### Crystals of three elements: density, formation energy and volume per atom

This memo covers 8 crystals of three elements. Their density, formation energy and volume per atom were calculated with the unnamed code using HSE06, and the results are tabulated below. Mean atomic mass is included for reference. It is set by the formula and is not a calculated quantity.

| crystal | density (g/cm³) | mean atomic mass (u) | formation energy (eV/atom) | volume per atom (Å³) |
|---|---|---|---|---|
| Ga4P3N (Pm-3m) | 5.32 | 48 | 0.28 | 15.04 |
| NiCu3O4 (Fmmm) | 6.16 | 39 | -0.84 | 10.55 |
| Al3NiRh2 (P4/mmm) | 7.55 | 58 | -1.13 | 12.66 |
| BaSr3O8 (Immm) | 4.98 | 44 | -1.89 | 14.67 |
| SrCu2O2 (I4_1/amd) | 5.54 | 49 | -1.44 | 14.80 |
| ZnSiO3 (R-3) | 5.24 | 28 | -2.26 | 8.97 |
| SrZn2O3 (Cmmm) | 5.25 | 44 | -1.72 | 14.04 |
| Mg6Te5Se (C2/m) | 4.75 | 72 | -1.03 | 25.12 |

The data suggest that the volume per atom is generally larger for crystals with a higher mean atomic mass. Al3NiRh2 and Ga4P3N are an exception: the mean atomic mass of Al3NiRh2 is higher (58 u against 48 u), but its volume per atom of 12.66 Å³ is smaller than that of Ga4P3N (15.04 Å³). Splitting the table, the 5 crystals that contain oxygen give a mean volume per atom of 12.61 Å³ and the others 17.61 Å³.